# Lattice parameter c, mean nearest-neighbour distance, density and formation energy for a set of crystals of space group C222 that contain lead

The following 7 crystals of space group C222 that contain lead were calculated with MACE-MPA-0 in MACE 0.3.16, and the table gives their lattice parameter c, mean nearest-neighbour distance, density and formation energy.

| crystal | c (Å) | mean nearest-neighbour distance (Å) | density (g/cm³) | formation energy (eV/atom) |
|---|---|---|---|---|
| ZrPb2O6 | 6.951 | 2.02 | 4.104 | -1.527 |
| GePb2O6 | 6.937 | 1.91 | 4.558 | -0.978 |
| Si2Ge3Pb | 5.883 | 2.48 | 5.438 | 0.169 |
| Sn9Pb3O16 | 6.547 | 2.17 | 6.287 | -1.362 |
| MgAuPb8 | 6.966 | 3.00 | 10.150 | 0.020 |
| CdAuPb8 | 6.983 | 3.01 | 10.535 | 0.029 |
| AuHgPb8 | 7.008 | 3.01 | 10.955 | 0.028 |

A higher density mostly goes with a larger mean nearest-neighbour distance in this set. A counterexample is GePb2O6 against ZrPb2O6: its density is higher (4.558 g/cm³ against 4.104 g/cm³), but its mean nearest-neighbour distance of 1.91 Å is smaller than the 2.02 Å of ZrPb2O6. Splitting the table by whether the crystals contain gold gives mean densities of 10.547 g/cm³ for those 3 crystals and 5.097 g/cm³ for the others.